Point defects in crystals that contain lead: calculated change in volume per atom, distance to the site's neighbours and maximum gap near the Fermi level

The table lists the change in volume per atom, distance to the site's neighbours and maximum gap near the Fermi level of 11 point defects in crystals that contain lead, calculated with r2SCAN in VASP.

| crystal | crystal structure | defect | change in volume (%) | mean distance to neighbours (Å) | max. gap near the Fermi level (eV) |
|---|---|---|---|---|---|
| Pb7SeS6 | R-3m | 16.7% Br | 4.29 | 3.33 | 0.22 |
| Ca3PbO | Pm-3m | Cl-doped, cell of 35 atoms | 3.96 | 2.68 | 0.22 |
| Ba2ZrPbO6 | I4/m | 16.7% N | 2.36 | 2.18 | 1.10 |
| SnPbTeSe | R3m | 14.3% Cl | 2.24 | 3.23 | 0.56 |
| MgPbSe2 | R-3m | Sb-doped, cell of 28 atoms | 1.87 | 2.87 | 0.79 |
| ZrTiPb2O6 | P4mm | In-doped, cell of 30 atoms | -0.09 | 2.30 | 0.86 |
| PbS | rock salt | Au-doped, cell of 32 atoms | -0.10 | 3.01 | 0.72 |
| Pb7Se2S5 | P-1 | Bi-doped, cell of 28 atoms | -0.15 | 2.91 | 0.59 |
| Pb2TeS | R-3m | 14.3% As | -1.83 | 3.01 | 0.82 |
| Pb5Te4Se | I4/mmm | 20% Sb | -2.01 | 3.17 | 0.31 |
| SnPb4S5 | Immm | 25% Li | -8.02 | 2.83 | 0.41 |

With 4.29 %, Pb7SeS6 with 16.7% Br shows the largest change in volume per atom of the crystals listed, whereas SnPb4S5 with 25% Li shows the smallest change in volume per atom, -8.02 %. Sorting the crystals by change in volume per atom does not produce any clear ordering in maximum gap near the Fermi level.